Table of effective electron mass and minimum direct gap, crystals of space group P3m1

Calculated values of effective electron mass and minimum direct gap follow for 11 crystals of space group P3m1. Method: LDA. Program: GPAW. The input structures had already been relaxed using PBEsol.

| crystal | electron mass (mₑ) | minimum direct gap (eV) |
|---|---|---|
| ZrSi5C6 | 0.759 | 0.88 |
| Ga3AlAs4 | 0.041 | 0.55 |
| Zn3Cd3SeS5 | 0.115 | 1.05 |
| Al2InAsP2 | 0.335 | 1.52 |
| MgCd2Te2Se | 0.082 | 0.68 |
| ZnPbSe2 | 0.340 | 1.24 |
| Cd6SeS5 | 0.085 | 0.56 |
| ZnSiN2 | 0.254 | 0.85 |
| ZnBe3Se2S2 | 0.267 | 3.14 |
| AlGaInN3 | 0.160 | 0.79 |
| Al3Sb2As | 0.081 | 0.32 |

Crystals with a larger effective electron mass mostly have a larger minimum direct gap as well. ZrSi5C6 and ZnBe3Se2S2 do not fit. With 0.759 mₑ against 0.267 mₑ, ZrSi5C6 has the larger effective electron mass. Its minimum direct gap, 0.88 eV, is nonetheless smaller than that of ZnBe3Se2S2, 3.14 eV. Compare also ZnSiN2 with Zn3Cd3SeS5. The effective electron mass is larger for ZnSiN2 (0.254 mₑ) than for Zn3Cd3SeS5 (0.115 mₑ). The minimum direct gap does not follow. It is smaller for ZnSiN2 (0.85 eV) than for Zn3Cd3SeS5 (1.05 eV).

Caveat: a calculated result does not mean the crystal can be made. Some of these crystals exist only on paper.